Degree of spin polarisation near the Fermi level, maximum atomic spin moment and mean nearest-neighbour distance for a set of crystals that contain nickel

The following table gives calculated values for 12 crystals that contain nickel: the degree of spin polarisation near the Fermi level, maximum atomic spin moment and mean nearest-neighbour distance, obtained with r2SCAN in VASP.

| crystal | structure | degree of spin polarisation (%) | max. spin moment of an atom (μB) | mean nearest-neighbour distance (Å) |
|---|---|---|---|---|
| Ni4Ir5 | I4/mmm | 3 | 0.7 | 2.6032 |
| CoNiMo2 | P3m1 | 14 | 1.6 | 2.5414 |
| Ni7W | Fm-3m | 44 | 0.9 | 2.5061 |
| FeCoNiPt | P4mm | 52 | 3.2 | 2.4294 |
| Al2Ni5Pt | I4/mmm | 61 | 0.4 | 2.5339 |
| CoNiPt2 | P3m1 | 63 | 2.1 | 2.5215 |
| Co2NiPt | Pmmm | 64 | 2.0 | 2.4476 |
| FeNi | WC type | 64 | 2.8 | 2.4945 |
| Co6NiPd | Pmm2 | 66 | 1.9 | 2.4579 |
| Ni3Au | Cu3Au type | 79 | 0.7 | 2.5907 |
| NbCo2Ni | P4/mmm | 79 | 0.7 | 2.5469 |
| CoNi2 | fluorite | 85 | 2.1 | 2.3108 |

The largest mean nearest-neighbour distance belongs to Ni4Ir5, at 2.6032 Å. The smallest mean nearest-neighbour distance belongs to CoNi2, at 2.3108 Å. The maximum atomic spin moment mostly runs against the mean nearest-neighbour distance: crystals with a larger mean nearest-neighbour distance generally show a smaller maximum atomic spin moment. The trend does not hold for CoNiPt2 and Co6NiPd. Although CoNiPt2 has the larger mean nearest-neighbour distance, 2.5215 Å compared with 2.4579 Å, its maximum atomic spin moment of 2.1 μB is larger than that of Co6NiPd, 1.9 μB. The comparison of Ni4Ir5 with Al2Ni5Pt shows the same kind of departure. Although Ni4Ir5 has a larger mean nearest-neighbour distance than Al2Ni5Pt (2.6032 Å versus 2.5339 Å), its maximum atomic spin moment is larger, 0.7 μB as opposed to 0.4 μB. The mean nearest-neighbour distance of CoNiMo2 (2.5414 Å) is close to that of Al2Ni5Pt (2.5339 Å). Their maximum atomic spin moment, however, differs clearly, at 1.6 μB against 0.4 μB.